## Crystals that contain nickel: formation energy and Poisson's ratio

Calculations with PET-OMat-S in UPET gave the formation energy and Poisson's ratio of 10 crystals that contain nickel shown in the table.

```
crystal,structure,formation energy (eV/atom),Poisson's ratio
Ni3W4,Fmm2,0.096,0.35
CoNiW2,Pmmm,0.058,0.33
Ni6Pt,R-3m,0.035,0.30
CoNi2PdPt,Pm,0.018,0.31
NiH,rock salt,-0.051,0.37
Mn2Al4NiAg,Pmmm,-0.295,0.31
NiPdSi2,Pmmn,-0.432,0.35
TiNi3,Cu3Au type,-0.467,0.29
Ni3Pt5Si3Ge,Pm,-0.502,0.41
Al3CoNiIr,P4mm,-0.728,0.28
```

Of all entries, Ni3W4 has the highest formation energy, at 0.096 eV/atom, and Al3CoNiIr the lowest, at -0.728 eV/atom. The values of Poisson's ratio give no clear indication of formation energy here.